Crystals of space group P-62m: computed lattice parameter c and density of states at the Fermi level

We calculate the lattice parameter c and density of states at the Fermi level of 8 crystals of space group P-62m with PBEsol, using GPAW, and collect the results in the table below.

```
crystal      c (Å)  DOS at the Fermi level (states/eV per atom)
Li2Ga        2.639                                        0.285
Nb3Co3SiGe2  3.672                                        0.683
GaAg2        2.909                                        0.288
GaHg2        3.279                                        0.369
Hf3Co3SiGe2  3.792                                        0.729
Ti3Co3SiGe2  3.665                                        0.897
TaN          2.899                                        0.092
GaPd2        2.917                                        0.385
```

The largest value of the density of states at the Fermi level belongs to Ti3Co3SiGe2 (0.897 states/eV per atom) and the smallest to TaN (0.092 states/eV per atom). Crystals with a larger lattice parameter c mostly have a higher density of states at the Fermi level as well. A case that does not fit is the comparison of Nb3Co3SiGe2 (lattice parameter c 3.672 Å, density of states at the Fermi level 0.683 states/eV per atom) with Ti3Co3SiGe2 (lattice parameter c 3.665 Å, density of states at the Fermi level 0.897 states/eV per atom), where the larger lattice parameter c is accompanied by a lower density of states at the Fermi level. Grouping the 3 crystals that contain germanium gives a mean density of states at the Fermi level of 0.770 states/eV per atom. Outside this group the mean is 0.284 states/eV per atom.